## Point defects in crystals that contain oxygen: maximum atomic spin moment and gap between filled and empty levels

The following table presents calculated values of the maximum atomic spin moment and gap between filled and empty levels for 9 point defects in crystals that contain oxygen. The calculations were performed in the unnamed plane-wave code with r2SCAN+D3(BJ)-ATM.

```
crystal   crystal structure                        defect  max. spin moment of an atom (μB)  gap between filled and empty levels (eV)
MgAl2O4                Cmcm     H-doped, cell of 70 atoms                               0.1                                       1.7
Y2Si2O7                C2/m  Si vacancy, cell of 32 atoms                               0.9                                       1.3
YTaO4                  C2/c                        25% Mo                               0.5                                       0.7
ZrO2                 P2_1/c                        25% Lu                               0.3                                       0.0
Sc2Ge2O7               C2/m    In-doped, cell of 33 atoms                               0.6                                       1.2
LaVO4                P2_1/c    Ti-doped, cell of 24 atoms                               0.6                                       0.9
ZnMoO4                 P2/c    Ag-doped, cell of 24 atoms                               0.5                                       0.1
BeO                P4_2/mnm    Sb-doped, cell of 64 atoms                               0.2                                       1.4
Ca2SnO4                Pbam    Au-doped, cell of 28 atoms                               0.3                                       0.6
```

For the crystals considered here, the gap between filled and empty levels and the maximum atomic spin moment vary largely independently of each other. The gap between filled and empty levels ranges from 0.0 eV for ZrO2 with 25% Lu to 1.7 eV for H-doped MgAl2O4.